Crystals that contain tantalum, calculated Poisson's ratio and elastic constant C12

For 8 crystals that contain tantalum, the Poisson's ratio and elastic constant C12 were calculated with PET-OMat-S. The calculations were run in UPET 0.3.1, and the results are collected in the table.

```
crystal    structure  Poisson's ratio  C12 (GPa)
Ta4Cr3WN8      P-6m2            0.250        170
TaAlCoPt        P4mm            0.290        123
HfTaSi        P3_212            0.295         98
Zr2TaC      P6_3/mmc            0.337        131
TaNbSi2       P4/mmm            0.367        172
TaRh          P4/nmm            0.373        226
Ta2CuRu       P4/mmm            0.428        218
TaWN            P3m1            0.440        219
```

The highest Poisson's ratio in the table is found for TaWN (0.440), the lowest for Ta4Cr3WN8 (0.250). A tendency can be seen for the elastic constant C12 to be higher in crystals whose Poisson's ratio is higher. An exception is found for HfTaSi and Ta4Cr3WN8: the Poisson's ratio of HfTaSi is higher (0.295 against 0.250), yet its elastic constant C12 is lower (98 GPa against 170 GPa). Although the Poisson's ratio is nearly the same for TaNbSi2 (0.367) and TaRh (0.373), their elastic constant C12 is not: 172 GPa for TaNbSi2, 226 GPa for TaRh.